# Density and mean nearest-neighbour distance of crystals of space group P4/mmm that contain oxygen

The table below lists density and mean nearest-neighbour distance for 11 crystals of space group P4/mmm that contain oxygen. These are calculated values, obtained with PBEsol using the unnamed code.

```
crystal,density (g/cm³),mean nearest-neighbour distance (Å)
Ba2TaBiO6,8.086,2.2446
BaHfIn2O6,7.862,2.1947
BaAgO2,7.070,2.2846
Ba2SrSn3O9,6.923,2.2133
Sr3Ru2SnO9,6.461,2.1248
K2TaSbO6,6.292,2.1510
Ba2SrTi3O9,5.863,2.1254
LiLaTi2O6,4.899,2.0691
Ca2TiSnO6,4.671,2.0923
Mg3ZnO4,4.443,2.1031
Ca2TiCrO6,4.223,2.0360
```

Of all the entries, Ba2TaBiO6 comes out with the highest density (8.086 g/cm³) and Ca2TiCrO6 with the lowest (4.223 g/cm³). If you compare densities and mean nearest-neighbour distances, the crystals with the higher densities mostly also have the larger mean nearest-neighbour distances.

The trend does not hold everywhere. LiLaTi2O6 has a higher density than Mg3ZnO4 (4.899 g/cm³ vs. 4.443 g/cm³), and still its mean nearest-neighbour distance (2.0691 Å) is smaller than that of Mg3ZnO4 (2.1031 Å). Averaged over the 5 entries that contain barium, the density is 7.161 g/cm³, compared with 5.165 g/cm³ for the remaining ones.